Each of the 10 crystals of four elements below appears with its shear modulus, bulk modulus and density, computed with PET-OMAD-S in UPET.

```
crystal      structure  shear modulus (GPa)  bulk modulus (GPa)  density (g/cm³)
Si6GeSn4C        P-4m2                30.98                  71             4.49
TaNbCS            Imm2               141.79                 236            10.06
Al8In2Sb5P5         Cm                29.43                  61             3.98
W2MoSi5Ge           Cm               159.71                 206             9.19
Zr2Ti2SiGe        Amm2                65.01                 119             5.95
Sc2GaCu3O6        C2/m                49.47                 149             5.14
ScTaInC         P6_3mc                77.83                 122             9.02
MgZnAl4O8        F-43m               103.38                 190             4.06
Hf2TiWSi8         C222               107.98                 153             7.69
Hf6NbC4N3          R3m               161.03                 247            12.66
```

At 12.66 g/cm³, the density of Hf6NbC4N3 is the highest in the table, while Al8In2Sb5P5 has the lowest, 3.98 g/cm³. Crystals with a higher shear modulus mostly have a higher density as well. This does not hold for MgZnAl4O8 and Zr2Ti2SiGe. The shear modulus of MgZnAl4O8 is higher (103.38 GPa against 65.01 GPa), while its density is lower (4.06 g/cm³ against 5.95 g/cm³). Averaged over the 4 crystals that contain carbon, the density is 9.06 g/cm³, compared with 6.00 g/cm³ for the rest.